The table below lists the effective hole mass and minimum direct gap of 15 crystals that contain sulfur, as I calculated them with PBE+D3(BJ) in GPAW 26.7.0. For the structures I relied on a prior relaxation with PBE.

```
crystal      structure  hole mass (mₑ)  minimum direct gap (eV)
Be3HgS4           P3m1           0.698                      1.1
Na2SO             P31m           2.881                      1.6
BeS        zinc blende           0.459                      5.7
Li3PS4           I-42m           1.429                      2.8
Lu2CdS4         spinel           0.445                      1.1
AlGaIn2S6           R3           0.678                      0.8
AlGaS3             R-3           0.645                      1.5
Cu3TeS3Cl          R3m           0.935                      0.9
NaS              P-62m           1.066                      1.7
MgZn3S4             Cm           0.522                      2.2
Lu2ZnS4         spinel           0.432                      0.7
Mg3HgS4           P3m1           0.494                      1.3
CuSbS2            Pnma           4.615                      0.8
MgZn2SeS2        I-4m2           0.405                      1.9
Cd2SeSO8          Amm2           1.716                      2.3
```

Sorting the crystals by minimum direct gap does not bring their effective hole mass into any recognisable order.